Using GPAW 26.7.0 with r2SCAN, I calculated the formation energies of 9 crystals of space group P-3m1, and these are the values. The mean atomic mass requires no calculation beyond the formula itself.

```json
[
  {"crystal": "ZrNbN2", "mean atomic mass (u)": 53.04, "formation energy (eV/atom)": -1.5293},
  {"crystal": "Cd3Ag2Au3Pd4", "mean atomic mass (u)": 130.80, "formation energy (eV/atom)": -0.2570},
  {"crystal": "Zr2HfS6", "mean atomic mass (u)": 61.48, "formation energy (eV/atom)": -1.5260},
  {"crystal": "ZrHf3Nb2N6", "mean atomic mass (u)": 74.71, "formation energy (eV/atom)": -1.6603},
  {"crystal": "In3Ag2Au3Pd4", "mean atomic mass (u)": 131.40, "formation energy (eV/atom)": -0.3281},
  {"crystal": "HfTaAlC", "mean atomic mass (u)": 99.61, "formation energy (eV/atom)": -0.7078},
  {"crystal": "Ba3CaRu2S9", "mean atomic mass (u)": 62.85, "formation energy (eV/atom)": -1.2478},
  {"crystal": "Ga3Te2S", "mean atomic mass (u)": 82.74, "formation energy (eV/atom)": -0.2791},
  {"crystal": "Ta3Nb3B4C2", "mean atomic mass (u)": 74.07, "formation energy (eV/atom)": -0.6884}
]
```

- In general, where the formation energy is higher, the mean atomic mass tends to be higher too.
- Compared with ZrHf3Nb2N6, Zr2HfS6 has a higher formation energy (-1.5260 eV/atom against -1.6603 eV/atom) and still a mean atomic mass that is lower (61.48 u against 74.71 u).
- Cd3Ag2Au3Pd4 has the highest formation energy in the table (-0.2570 eV/atom), and ZrHf3Nb2N6 has the lowest formation energy (-1.6603 eV/atom).

The calculations say nothing about whether each of these crystals can actually be made. Some are known only on paper.